The table below lists the densities of states near the Fermi level of 15 crystals of space group R32, as calculated with r2SCAN in VASP 6.6.1. The structures on which these results rest had been relaxed with PBE beforehand. It should be kept in mind that the mean atomic mass follows from the formula alone and is not a computed result.

| crystal | mean atomic mass (u) | DOS within 0.2 eV of the Fermi level (states/eV per atom) |
|---|---|---|
| SrLaSn2O6 | 55.99 | 0.11 |
| LaSn2PbO6 | 67.95 | 0.13 |
| Mo3PC2 | 57.14 | 0.27 |
| Mg5Au | 53.08 | 0.28 |
| LaFe2SbO6 | 46.84 | 0.28 |
| LaTiAl2O6 | 33.67 | 0.28 |
| Ti2NbPbO6 | 49.18 | 0.30 |
| HfTi2PbO6 | 57.74 | 0.32 |
| ZrTi2PbO6 | 49.02 | 0.34 |
| CaSc2NbO6 | 31.89 | 0.35 |
| Li5Sb | 26.08 | 0.36 |
| SrSc2NbO6 | 36.64 | 0.42 |
| Ni3S2 | 48.04 | 0.42 |
| CrFeO3 | 31.17 | 0.53 |
| FeNiO3 | 32.51 | 0.56 |

A general tendency may be observed here: the higher the mean atomic mass, the lower, as a rule, the density of states near the Fermi level. One exception is ZrTi2PbO6. Its mean atomic mass of 49.02 u exceeds the 33.67 u of LaTiAl2O6, while its density of states near the Fermi level, at 0.34 states/eV per atom, is higher than that of LaTiAl2O6, at 0.28 states/eV per atom.

A further exception should be recorded. Of HfTi2PbO6 and Mg5Au, it is HfTi2PbO6 that has the higher mean atomic mass (57.74 u, compared with 53.08 u for Mg5Au). Nevertheless, its density of states near the Fermi level is higher, with 0.32 states/eV per atom for HfTi2PbO6 and 0.28 states/eV per atom for Mg5Au. For the 4 crystals that contain lanthanum, the mean density of states near the Fermi level amounts to 0.20 states/eV per atom, compared with 0.38 states/eV per atom for the remainder of the table. A comparison of CaSc2NbO6 and FeNiO3 is instructive. Their mean atomic masses nearly coincide, at 31.89 u and 32.51 u, while their densities of states near the Fermi level are 0.35 states/eV per atom and 0.56 states/eV per atom.